For 15 zirconium vacancies, we calculated the maximum shift of a host atom and density of states near the Fermi level with PBEsol, using VASP 6.6.1. The results are collected in the table.

| crystal | crystal structure | defect | max. shift of a host atom (Å) | DOS within 0.4 eV of the Fermi level (states/eV per atom) |
|---|---|---|---|---|
| Zr3Hf4Sn | Pmm2 | Zr vacancy (site 3 of 3), cell of 31 atoms | 0.14 | 1.029 |
| ZrHf3N4 | Cmmm | Zr vacancy, +0.75% biaxial strain in the (001) plane, cell of 31 atoms | 0.08 | 0.265 |
| ZrC | rock salt | Zr vacancy, cell of 31 atoms | 0.10 | 0.265 |
| ZrHfC2 | P4/mmm | Zr vacancy, cell of 31 atoms | 0.09 | 0.253 |
| Zr2TaC | P6_3/mmc | Zr vacancy, cell of 31 atoms | 0.17 | 0.733 |
| ZrHf2C3 | P-3m1 | Zr vacancy, cell of 23 atoms | 0.09 | 0.300 |
| Zr4Co7Si6 | Im-3m | Zr vacancy, cell of 33 atoms | 0.16 | 0.499 |
| ZrNb2CN2 | I4/mmm | Zr vacancy, cell of 29 atoms | 0.09 | 0.334 |
| Zr2HfN3 | I4/mmm | Zr vacancy, cell of 29 atoms | 0.12 | 0.247 |
| Zr2Hf2CN3 | P-3m1 | Zr vacancy, cell of 31 atoms | 0.11 | 0.255 |
| ZrTi3C3N | R3m | Zr vacancy, cell of 31 atoms | 0.09 | 0.223 |
| ZrW2 | cubic Laves | Zr vacancy, cell of 23 atoms | 0.02 | 0.749 |
| ZrHfSe4 | R-3m | Zr vacancy, cell of 23 atoms | 1.43 | 0.213 |
| ScZr2CN2 | P3m1 | Zr vacancy (next to 3 C and 3 N), cell of 23 atoms | 0.13 | 0.248 |
| ZrZnNi4 | F-43m | Zr vacancy, cell of 23 atoms | 0.33 | 0.758 |

The largest maximum shift of a host atom in the table belongs to the Zr vacancy in ZrHfSe4 and the smallest maximum shift of a host atom to the Zr vacancy in ZrW2. The density of states near the Fermi level does not follow the maximum shift of a host atom in any clear way here.